Calculated minimum direct gap and electron affinity of films that contain nitrogen

The table below listed the minimum direct gap and electron affinity of 8 films that contain nitrogen, all calculated with revTPSS in VASP. Before these calculations, the crystal structures had been relaxed with r2SCAN.

| crystal | crystal structure | film | minimum direct gap (eV) | electron affinity (eV) |
|---|---|---|---|---|
| CsCSN(100) | Pnma | 7.9 Å | 4.5 | 1.07 |
| LiSi2N3(110) | Cmc2_1 | 9.2 Å | 4.0 | 1.66 |
| KNO3(11-20) | R3m | 11.0 Å | 3.3 | 2.75 |
| AlN(10-10) | wurtzite | 13.5 Å | 3.0 | 2.74 |
| NaNO2(110) | Imm2 | 12.1 Å | 2.8 | 3.02 |
| ScAl2InN4(11-20) | P3m1 | 8.3 Å | 1.5 | 3.14 |
| Si3As3N(0001) | P6_3/m | 9.6 Å | 1.4 | 4.04 |
| Sc3AlInN5(010) | Imm2 | 9.0 Å | 1.0 | 2.93 |

When the crystals were compared by electron affinity and by minimum direct gap, a larger electron affinity was mostly matched by a smaller minimum direct gap. Comparing ScAl2InN4(11-20) with Sc3AlInN5(010) gave a counterexample. The electron affinity of ScAl2InN4(11-20), 3.14 eV, was larger than that of Sc3AlInN5(010), 2.93 eV, whereas its minimum direct gap, 1.5 eV, was larger than the 1.0 eV found for Sc3AlInN5(010). In this set, the minimum direct gap ranged from 1.0 eV for Sc3AlInN5(010) to 4.5 eV for CsCSN(100).